# Band gap, mean nearest-neighbour distance and electron affinity of films with (111) faces

The band gap, mean nearest-neighbour distance and electron affinity in this table came from WC calculations run in SIESTA, one for each of the 8 films with (111) faces.

\begin{tabular}{lrrrrr}
\hline
crystal & crystal structure & film & band gap (eV) & mean nearest-neighbour distance (Å) & electron affinity (eV) \\
\hline
Si3F(111) & – & 10 Å, H-capped, F at the surface & 0.8 & 2.0006 & 5.757 \\
Si3Cl(111) & – & 10 Å, H-capped, Cl at the surface & 0.9 & 2.2279 & 4.729 \\
Ag2O(111) & Pn-3m & 8.1 Å & 0.6 & 2.0615 & 4.577 \\
Si3Br(111) & – & 10 Å, H-capped, Br at the surface & 0.8 & 2.3084 & 4.365 \\
RbNaS(111) & – & 9 Å, Na at the surface & 1.7 & 3.2756 & 2.046 \\
RbKS(111) & – & 9 Å, K at the surface & 2.2 & 3.3021 & 0.717 \\
SrF2(111) & fluorite & 10.2 Å & 6.9 & 2.4774 & 0.430 \\
Rb2S(111) & – & 9 Å, Rb at the surface & 2.2 & 3.3129 & 0.332 \\
\hline
\end{tabular}

As a tendency rather than a strict rule, the crystals with the larger electron affinities had the smaller mean nearest-neighbour distances. One exception was Si3Cl(111) against Ag2O(111). Si3Cl(111) had the larger electron affinity (4.729 eV against 4.577 eV), yet its mean nearest-neighbour distance was larger, 2.2279 Å against 2.0615 Å.